For 8 crystals that contain calcium, the volume per atom, formation energy, density of states near the Fermi level and density were calculated with PBE, using SIESTA, and are listed in the table.

```
crystal              volume per atom (Å³)  formation energy (eV/atom)  DOS within 0.2 eV of the Fermi level (states/eV per atom)  density (g/cm³)
Ca2TiTaO6 (P4/mmm)                 12.454                      -3.094                                                       0.21              5.4
CaLaSn2O6 (R32)                    14.559                      -2.247                                                       0.12              5.8
Ca2CuI2Cl4 (I4/mmm)                32.399                      -1.593                                                       0.22              3.1
CaFeCoP2 (I-4m2)                   14.353                      -0.851                                                       0.56              5.0
CaHgAs (P6_3/mmc)                  24.371                      -0.671                                                       0.41              7.2
CaMn2AsP (P3m1)                    19.699                      -0.670                                                       0.28              4.3
BaCaBi2Sb2 (Cm)                    35.812                      -0.558                                                       0.51              6.5
Ca4Li2ZnCd (R-3m)                  27.488                      -0.146                                                       0.91              2.7
```

The formation energy ranges from -3.094 eV/atom for Ca2TiTaO6 to -0.146 eV/atom for Ca4Li2ZnCd. Crystals with a higher density of states near the Fermi level tend to have a higher formation energy as well. For CaFeCoP2 and CaMn2AsP, the relation is reversed. The density of states near the Fermi level of CaFeCoP2 is higher (0.56 states/eV per atom against 0.28 states/eV per atom), but its formation energy is lower (-0.851 eV/atom against -0.670 eV/atom).

Some of these crystals exist only on paper, and calculations of this kind do not show which of them can be made.